Computed effective electron mass and band gap for crystals that contain germanium

With WC in GPAW 26.7.0, the effective electron mass and band gap were calculated for 13 crystals that contain germanium. The table collects the results. All structures were first relaxed with PBEsol, and these relaxed structures were used here. The mean atomic mass is not a result of the calculations. It follows directly from the chemical formula.

```
crystal,mean atomic mass (u),electron mass (mₑ),band gap (eV)
V4Co4Si3Ge (P-43m),49.7,0.36,0.6
SiGeSn4N8 (Pm),49.1,0.17,0.8
Si9Ge2Sn (Cm),43.1,0.26,0.3
Si2GeSn3N8 (Pm),42.6,0.24,1.3
GeSnO4 (I-4m2),42.6,0.22,1.2
Zr3GeO8 (P2/m),39.5,0.57,2.3
SiGeSn2O8 (Pmmm),38.8,0.22,1.0
Li2WGeO6 (P4/m),36.6,0.38,1.7
GeCS4 (I-4),35.5,0.79,1.7
Si2GeSnO8 (Cmm2),31.3,0.30,2.2
Si4GeSnN8 (Pm),29.7,0.46,2.8
Si3Ge3N8 (C2),29.6,0.37,3.0
Si4GeSnO12 (C222),27.5,1.96,3.6
```

A larger band gap usually goes with a larger effective electron mass in this table, with some exceptions. Against this tendency, Si3Ge3N8 has a larger band gap than GeCS4 (3.0 eV against 1.7 eV) but a smaller effective electron mass (0.37 mₑ against 0.79 mₑ). With a band gap of 1.3 eV against 0.6 eV for V4Co4Si3Ge, Si2GeSn3N8 has the larger band gap of the two. Here too the tendency fails, since the effective electron mass of Si2GeSn3N8 (0.24 mₑ) is smaller than that of V4Co4Si3Ge (0.36 mₑ).